# Log entry: substitution energy, change in volume per atom and maximum gap near the Fermi level of point defects in crystals that contain arsenic

For 7 point defects in crystals that contain arsenic we now have substitution energy, change in volume per atom and maximum gap near the Fermi level, calculated at the PBEsol level in the unnamed code. They are all in the table.

| crystal | crystal structure | defect | substitution energy (eV) | change in volume (%) | max. gap near the Fermi level (eV) |
|---|---|---|---|---|---|
| Al2Ga3As5 | R3m | P-doped, cell of 40 atoms | -0.158 | -0.6 | 0.839 |
| NaLiAsPN4 | I-4 | C-doped, cell of 32 atoms | 3.538 | 1.3 | 2.732 |
| AlAsN2O | Cc | Sn-doped, cell of 30 atoms | 5.114 | 3.2 | 2.104 |
| Cu6Hg3As4S12 | R3 | O-doped, cell of 25 atoms | -0.606 | -0.7 | 0.281 |
| GaAs | wurtzite | Al-doped, cell of 48 atoms | -0.235 | 0.1 | 0.486 |
| Ga5As3P2 | R3m | Si-doped, cell of 40 atoms | 1.240 | -0.2 | 0.645 |
| Ba3AlAs3 | Cmce | Cs-doped, cell of 28 atoms | 2.136 | 1.0 | 0.673 |

- C-doped NaLiAsPN4 comes out with the largest maximum gap near the Fermi level, 2.732 eV. The smallest maximum gap near the Fermi level belongs to O-doped Cu6Hg3As4S12, at 0.281 eV.
- Roughly speaking, maximum gap near the Fermi level follows substitution energy: a higher substitution energy mostly goes with a larger maximum gap near the Fermi level.
- Sn-doped AlAsN2O and C-doped NaLiAsPN4 don't fit this. The substitution energy of Sn-doped AlAsN2O is higher (5.114 eV vs. 3.538 eV), but its maximum gap near the Fermi level of 2.104 eV is smaller than the 2.732 eV of C-doped NaLiAsPN4.
- Mean maximum gap near the Fermi level: 0.657 eV for the 3 crystals that contain gallium, 1.448 eV for all others.

For the record: neutral defects only, and the energies assume atoms are exchanged with the pure elements.